Calculated minimum direct gaps for crystals that contain cadmium

For 9 crystals that contain cadmium, minimum direct gaps were calculated with PW91, using FLEUR. The table gives the results. These calculations used structures already relaxed with PBEsol. Unlike the other columns, the mean atomic mass needs no calculation. The formula fixes it.

| crystal | structure | minimum direct gap (eV) | mean atomic mass (u) |
|---|---|---|---|
| ZnCdSeS | P3m1 | 0.7 | 72.21 |
| CdAs2O6 | P-31m | 2.5 | 39.81 |
| ZnCdTe2 | R3m | 0.8 | 108.25 |
| Mg4ZnCdO6 | P-3m1 | 2.3 | 30.92 |
| Mg3CdO4 | Pm-3m | 3.2 | 31.17 |
| Cd2HgSeS2 | Imm2 | 0.3 | 94.75 |
| ZnCd2SeS2 | Imm2 | 1.1 | 72.22 |
| Cd4TeSe2S | P-42m | 0.5 | 95.91 |
| SrCd2As2 | P-3m1 | 0.3 | 92.46 |

Mostly, the minimum direct gap is smaller in crystals whose mean atomic mass is higher. ZnCdTe2 and SrCd2As2 go against this. ZnCdTe2 has the higher mean atomic mass (108.25 u against 92.46 u), yet its minimum direct gap is larger: 0.8 eV against 0.3 eV. Averaged over the 3 crystals that contain oxygen, the minimum direct gap comes to 2.7 eV. Over the others it comes to 0.6 eV.